## Elastic constant C33, elastic constant C11 and volume per atom for crystals of space group P-3m1

We calculated the elastic constant C33, elastic constant C11 and volume per atom of 9 crystals of space group P-3m1 with PET-OMAD-S, using UPET. The values are collected below. Mean atomic masses come directly from the formulas, not from the calculations.

```
crystal	C33 (GPa)	C11 (GPa)	volume per atom (Å³)	mean atomic mass (u)
SrHg2As2	65.52	94.96	25.3	127.7
Cd5PbSe6	92.97	95.83	23.3	103.6
SrCd2As2	77.50	100.65	25.0	92.5
SrZn2Sb2	70.16	87.27	26.3	92.4
NbPbC2	271.13	186.94	16.7	81.0
SrZn2As2	96.69	116.12	21.8	73.6
Ba2TiSbS6	71.07	82.67	23.9	63.7
GaIn2N3	370.18	307.95	11.5	56.9
Zr2VN3	366.43	382.96	10.6	45.9
```

The highest elastic constant C33 in the table belongs to GaIn2N3 (370.18 GPa), the lowest to SrHg2As2 (65.52 GPa). Crystals with a larger volume per atom mostly have a lower elastic constant C33. The tendency does not hold for SrCd2As2 and Ba2TiSbS6. With a volume per atom of 25.0 Å³ against 23.9 Å³, SrCd2As2 still has an elastic constant C33 of 77.50 GPa, which is higher than the 71.07 GPa of Ba2TiSbS6.